Calculated formation energy and mean nearest-neighbour distance for crystals that contain titanium

VASP 6.6.1 calculations at the PBE+D3(BJ) level provide the formation energy and mean nearest-neighbour distance listed here for 11 crystals that contain titanium.

| crystal | formation energy (eV/atom) | mean nearest-neighbour distance (Å) |
|---|---|---|
| KYTiTaO6 (P4mm) | -2.956 | 2.10 |
| HfTiCl8 (P2) | -1.802 | 2.32 |
| TiMoS4 (Cm) | -1.073 | 2.40 |
| TiPtS4 (C2/m) | -0.845 | 2.41 |
| Hf2TiSnS8 (Cm) | -1.293 | 2.49 |
| HfTiSeS3 (P3m1) | -1.463 | 2.50 |
| Ti3W2MoSe12 (P-62m) | -0.781 | 2.54 |
| TiTeSe (Pm) | -0.893 | 2.61 |
| TiSnP2I2 (Pm) | -0.387 | 2.61 |
| Ti3Te4Se2 (P3m1) | -0.840 | 2.66 |
| TiTe2 (CdI2 type) | -0.701 | 2.75 |

The largest mean nearest-neighbour distance in the table belongs to TiTe2 (2.75 Å), the smallest to KYTiTaO6 (2.10 Å). Mean nearest-neighbour distance and formation energy tend to rise together here: a higher formation energy mostly comes with a larger mean nearest-neighbour distance. Compared with HfTiSeS3, TiMoS4 has the higher formation energy (-1.073 eV/atom against -1.463 eV/atom), yet its mean nearest-neighbour distance, at 2.40 Å against 2.50 Å, is smaller.